Below you will find mean nearest-neighbour distance and effective hole mass of 12 crystals that contain oxygen. The numbers come from LDA calculations run in CP2K 2026.2.

| crystal | structure | mean nearest-neighbour distance (Å) | hole mass (mₑ) |
|---|---|---|---|
| Mg2ZnCdO4 | P3m1 | 1.984 | 0.93 |
| ZnSn3O4 | Pmm2 | 2.088 | 0.59 |
| PbSbAsO6 | P-31c | 1.944 | 0.64 |
| Pb2OF2 | C2/m | 2.188 | 0.68 |
| CaH2O2 | P-3m1 | 1.250 | 1.10 |
| Ga2O3 | R-3c | 1.922 | 1.34 |
| Al3InO6 | R-3 | 1.880 | 1.92 |
| Al2O3 | C2/m | 1.774 | 3.93 |
| Y2ScAlO6 | P-6m2 | 1.987 | 1.31 |
| Mg4ZnO5 | I4/mmm | 2.093 | 0.80 |
| PNO | I2_12_12_1 | 1.573 | 1.85 |
| MgScGaO4 | R3m | 1.960 | 1.40 |

Of all the crystals listed, Pb2OF2 has the largest mean nearest-neighbour distance (2.188 Å) and CaH2O2 the smallest (1.250 Å). Sorting by mean nearest-neighbour distance mostly sorts by effective hole mass in reverse: crystals with a larger mean nearest-neighbour distance generally show a smaller effective hole mass. Al3InO6 and CaH2O2 are a case where it does not hold. Al3InO6 has 1.880 Å for mean nearest-neighbour distance and CaH2O2 has 1.250 Å, yet the effective hole mass of Al3InO6 is larger, at 1.92 mₑ against 1.10 mₑ.